Calculated mean nearest-neighbour distance and density of states near the Fermi level of films with (001) faces

Listed here are 15 films with (001) faces with their mean nearest-neighbour distance and density of states near the Fermi level. I obtained every value from PBE calculations run in Quantum ESPRESSO 7.5.

| crystal | crystal structure | film | mean nearest-neighbour distance (Å) | DOS within 0.2 eV of the Fermi level (states/eV per atom) |
|---|---|---|---|---|
| TaB(001) | rock salt | 11.5 Å | 2.2594 | 0.234 |
| Ta2NbGe6(001) | C222 | 20.5 Å | 2.6396 | 0.571 |
| ZrN(001) | rock salt | 13.8 Å | 2.2425 | 0.310 |
| HfNbO4(001) | P2_1/c | 5.3 Å | 1.9403 | 0.434 |
| MgPb(001) | C2/m | 16.1 Å | 3.1914 | 0.396 |
| TiTa2(001) | – | 10 Å, Ti at the surface | 2.8108 | 1.387 |
| Nb5Sb4(001) | I4/m | 3.6 Å | 2.6878 | 0.894 |
| YBi(001) | rock salt | 9.5 Å | 3.1051 | 0.143 |
| TaC(001) | rock salt | 4.5 Å | 2.1597 | 0.379 |
| HfP(001) | rock salt | 15.7 Å | 2.5559 | 0.401 |
| Ni3Pt(001) | C2/c | 7.3 Å | 2.4823 | 1.721 |
| Al2Ni(001) | Immm | 16.0 Å | 2.5583 | 0.479 |
| Ge3Te2O4(001) | – | 9 Å, Te at the surface | 2.1324 | 0.377 |
| Cu(001) | – | 11 Å, Cu at the surface | 2.5377 | 0.342 |
| Fe(001) | bcc | 4.3 Å | 2.4476 | 1.220 |

I find the largest value of density of states near the Fermi level for Ni3Pt(001), 1.721 states/eV per atom, and the smallest for YBi(001), 0.143 states/eV per atom. The mean nearest-neighbour distance and the density of states near the Fermi level do not follow each other in any clear way here.